# Calculated values of minimum direct gaps across crystals that contain sodium

For 18 crystals that contain sodium, we calculated the minimum direct gaps with PBE, using FLEUR MaX-R8.1, and the results are collected in the table below. Before these calculations, the structures had been relaxed with PBEsol. The mean atomic mass in the table is not a calculated result, but follows directly from the chemical formula.

```json
[
  {"crystal": "K2Na3F5", "structure": "R-3m", "minimum direct gap (eV)": 6.20, "mean atomic mass (u)": 24.2},
  {"crystal": "KNa2ScF6", "structure": "Fm-3m", "minimum direct gap (eV)": 5.16, "mean atomic mass (u)": 24.4},
  {"crystal": "Na3LiCl4", "structure": "P-43m", "minimum direct gap (eV)": 5.05, "mean atomic mass (u)": 27.2},
  {"crystal": "NaH", "structure": "rock salt", "minimum direct gap (eV)": 4.67, "mean atomic mass (u)": 12.0},
  {"crystal": "Na6ICl5", "structure": "Cmmm", "minimum direct gap (eV)": 4.61, "mean atomic mass (u)": 36.8},
  {"crystal": "NaSi2N3", "structure": "Cmc2_1", "minimum direct gap (eV)": 4.40, "mean atomic mass (u)": 20.2},
  {"crystal": "KNaI2", "structure": "R-3m", "minimum direct gap (eV)": 3.84, "mean atomic mass (u)": 79.0},
  {"crystal": "K2Na3I5", "structure": "I4/mmm", "minimum direct gap (eV)": 3.66, "mean atomic mass (u)": 78.2},
  {"crystal": "Na2BrF", "structure": "R-3m", "minimum direct gap (eV)": 3.12, "mean atomic mass (u)": 36.2},
  {"crystal": "NaYSe2", "structure": "R-3m", "minimum direct gap (eV)": 2.75, "mean atomic mass (u)": 67.5},
  {"crystal": "NaLaS2", "structure": "I4_1/amd", "minimum direct gap (eV)": 2.47, "mean atomic mass (u)": 56.5},
  {"crystal": "Na2YSe2F", "structure": "Cmmm", "minimum direct gap (eV)": 1.60, "mean atomic mass (u)": 52.0},
  {"crystal": "NaS", "structure": "P6_3/mmc", "minimum direct gap (eV)": 1.30, "mean atomic mass (u)": 27.5},
  {"crystal": "NaSbTeSe", "structure": "R3m", "minimum direct gap (eV)": 1.25, "mean atomic mass (u)": 87.8},
  {"crystal": "Rb5NaSe3", "structure": "P-62m", "minimum direct gap (eV)": 1.13, "mean atomic mass (u)": 76.4},
  {"crystal": "NaSbTe2", "structure": "R-3m", "minimum direct gap (eV)": 1.08, "mean atomic mass (u)": 100.0},
  {"crystal": "NaSbTeSe", "structure": "P3m1", "minimum direct gap (eV)": 0.37, "mean atomic mass (u)": 87.8},
  {"crystal": "NaLaPb2O6", "structure": "I-42m", "minimum direct gap (eV)": 0.18, "mean atomic mass (u)": 67.2}
]
```

Crystals with a higher mean atomic mass tend to have a smaller minimum direct gap. Compare KNaI2 with NaS. The mean atomic mass is higher for KNaI2 (79.0 u against 27.5 u), but the minimum direct gap of KNaI2 is larger (3.84 eV against 1.30 eV).

The same kind of exception also appears for K2Na3I5 and Na2YSe2F, where the higher mean atomic mass belongs to K2Na3I5 (78.2 u against 52.0 u) and yet the minimum direct gap of K2Na3I5 is larger, at 3.66 eV compared with 1.60 eV for Na2YSe2F. Na3LiCl4 and NaS have nearly the same mean atomic mass (27.2 u and 27.5 u), but their minimum direct gap differs clearly, at 5.05 eV and 1.30 eV.